The effective electron mass and minimum direct gap shown for these 9 crystals of four elements come from PBE+D3(BJ) calculations run in SIESTA 5.4.2. Relaxation of the crystal structures was done first, with PBE. The column of mean atomic mass is taken from the formula of each crystal.

```
crystal      structure  electron mass (mₑ)  minimum direct gap (eV)  mean atomic mass (u)
Mg3Zn2CdO6        P3m1               0.282                    0.628                  34.3
Al4InAs2P3         R3m               0.345                    1.839                  46.6
Na2BiSbO6           R3               0.414                    1.547                  47.3
Mg3Cd3SeS5        P3m1               0.207                    1.793                  54.1
AlGa2As2P         P3m1               0.077                    0.884                  57.9
La3AgSiS7         P6_3               1.013                    2.059                  64.8
Cd7Te2Se2S3       Imm2               0.073                    0.440                  92.6
Zn2Cd5HgSe8       P3m1               0.046                    0.311                  95.3
Cs2Au2Br5Cl       Fmm2               0.264                    0.759                 109.5
```

The effective electron mass and the minimum direct gap mostly rise together across the table. One exception is Mg3Zn2CdO6. It has a larger effective electron mass than Mg3Cd3SeS5, 0.282 mₑ against 0.207 mₑ, but a smaller minimum direct gap, 0.628 eV against 1.793 eV. Averaged over the 3 crystals that contain selenium, the effective electron mass is 0.109 mₑ, against 0.399 mₑ for the rest.